Here we collect calculated formation energy and density for 15 crystals that contain bismuth. The calculations used PET-MAD-S 1.6 and were run in UPET. Calculations of this kind do not tell us whether all of these crystals can actually be made, and some of them exist only on paper.

\begin{tabular}{lrr}
\hline
crystal & formation energy (eV/atom) & density (g/cm³) \\
\hline
In3Au3Bi2N2 (P4mm) & 0.475 & 10.722 \\
GaBi (CsCl type) & 0.265 & 9.131 \\
AuHg2Bi (F-43m) & 0.213 & 13.985 \\
Ag6BiSb (P-6m2) & 0.161 & 9.291 \\
BiAs (NiAs type) & 0.114 & 8.631 \\
V6Bi3Sb (R3m) & 0.048 & 9.305 \\
Na6BiN (P-6m2) & -0.012 & 3.144 \\
BiSb (R3m) & -0.017 & 7.994 \\
AlGa3Bi3P (Cm) & -0.080 & 6.422 \\
InBiS2 (P-6m2) & -0.159 & 5.588 \\
ScInBiN3 (I4mm) & -0.330 & 8.283 \\
Rb3Bi (P6\_3/mmc) & -0.401 & 3.920 \\
Rb3Bi (Fm-3m) & -0.472 & 4.300 \\
LaBi (NiAs type) & -1.145 & 7.675 \\
TlBiCl4 (Cmmm) & -1.157 & 4.287 \\
\hline
\end{tabular}

Crystals with a higher formation energy mostly have a higher density as well, though this is a tendency and not a strict rule. The trend does not hold for Na6BiN and LaBi. The formation energy is -0.012 eV/atom for Na6BiN and -1.145 eV/atom for LaBi, while the density is 3.144 g/cm³ and 7.675 g/cm³ respectively, so the density of Na6BiN is lower.